Listed here are 21 crystals of four elements together with their maximum atomic spin moment and formation energy, which were computed with PBE using VASP 6.6.1. Unlike the other columns, the mean atomic mass is derived from the formula rather than calculated.

```json
[
  {"crystal": "La3GdPt4Bi4", "structure": "P-43m", "mean atomic mass (u)": 182.52, "max. spin moment of an atom (μB)": 6.8, "formation energy (eV/atom)": -1.04},
  {"crystal": "Hf9CrGaMo3", "structure": "P6_3/mmc", "mean atomic mass (u)": 144.00, "max. spin moment of an atom (μB)": 0.0, "formation energy (eV/atom)": -0.14},
  {"crystal": "LuFe2Co2Pb2", "structure": "Pnnm", "mean atomic mass (u)": 116.99, "max. spin moment of an atom (μB)": 2.5, "formation energy (eV/atom)": 0.19},
  {"crystal": "TaNbMnMo3", "structure": "R3m", "mean atomic mass (u)": 102.77, "max. spin moment of an atom (μB)": 1.7, "formation energy (eV/atom)": 0.03},
  {"crystal": "Hf2TiMoSi2", "structure": "P2_1/m", "mean atomic mass (u)": 92.83, "max. spin moment of an atom (μB)": 0.4, "formation energy (eV/atom)": -0.72},
  {"crystal": "Ta6Ga16Ni6Pd", "structure": "Fm-3m", "mean atomic mass (u)": 91.72, "max. spin moment of an atom (μB)": 0.0, "formation energy (eV/atom)": -0.23},
  {"crystal": "Ta2VMn3Ga3", "structure": "Ima2", "mean atomic mass (u)": 87.42, "max. spin moment of an atom (μB)": 2.4, "formation energy (eV/atom)": -0.12},
  {"crystal": "Mg2Mn2Te3Se", "structure": "P3m1", "mean atomic mass (u)": 77.53, "max. spin moment of an atom (μB)": 4.3, "formation energy (eV/atom)": -0.51},
  {"crystal": "V8CrAlAu2", "structure": "Pmmm", "mean atomic mass (u)": 73.37, "max. spin moment of an atom (μB)": 1.0, "formation energy (eV/atom)": -0.07},
  {"crystal": "V3AlNi6Pd6", "structure": "P-6m2", "mean atomic mass (u)": 73.16, "max. spin moment of an atom (μB)": 0.7, "formation energy (eV/atom)": -0.25},
  {"crystal": "CsKFe4As4", "structure": "Cmmm", "mean atomic mass (u)": 69.51, "max. spin moment of an atom (μB)": 0.9, "formation energy (eV/atom)": -0.28},
  {"crystal": "KSr4Co10As10", "structure": "I4/m", "mean atomic mass (u)": 69.13, "max. spin moment of an atom (μB)": 0.4, "formation energy (eV/atom)": -0.56},
  {"crystal": "Ta2IrRuO8", "structure": "Cmmm", "mean atomic mass (u)": 65.27, "max. spin moment of an atom (μB)": 0.6, "formation energy (eV/atom)": -1.85},
  {"crystal": "MnCoCuGe2", "structure": "Pmma", "mean atomic mass (u)": 64.54, "max. spin moment of an atom (μB)": 2.4, "formation energy (eV/atom)": -0.14},
  {"crystal": "MnFeNi5Pd", "structure": "Amm2", "mean atomic mass (u)": 63.83, "max. spin moment of an atom (μB)": 3.5, "formation energy (eV/atom)": -0.10},
  {"crystal": "Mn12Tl2Ni9P6", "structure": "Fm-3m", "mean atomic mass (u)": 61.45, "max. spin moment of an atom (μB)": 0.0, "formation energy (eV/atom)": -0.20},
  {"crystal": "HfRuSn2O6", "structure": "Fm-3m", "mean atomic mass (u)": 61.30, "max. spin moment of an atom (μB)": 1.4, "formation energy (eV/atom)": -1.67},
  {"crystal": "YZr2Co13C2", "structure": "P6/mmm", "mean atomic mass (u)": 58.97, "max. spin moment of an atom (μB)": 1.5, "formation energy (eV/atom)": -0.14},
  {"crystal": "MnFe4Co6Ni5", "structure": "Fmmm", "mean atomic mass (u)": 57.84, "max. spin moment of an atom (μB)": 2.8, "formation energy (eV/atom)": -0.01},
  {"crystal": "Mn3Ni3GeP2", "structure": "P-6", "mean atomic mass (u)": 52.83, "max. spin moment of an atom (μB)": 2.7, "formation energy (eV/atom)": -0.47},
  {"crystal": "CaMgFe4O8", "structure": "R3m", "mean atomic mass (u)": 29.70, "max. spin moment of an atom (μB)": 3.5, "formation energy (eV/atom)": -1.65}
]
```

No consistent pattern links the formation energy to the mean atomic mass among the crystals listed. Taken separately, the 3 crystals that contain oxygen average -1.72 eV/atom in formation energy, and the rest average -0.26 eV/atom.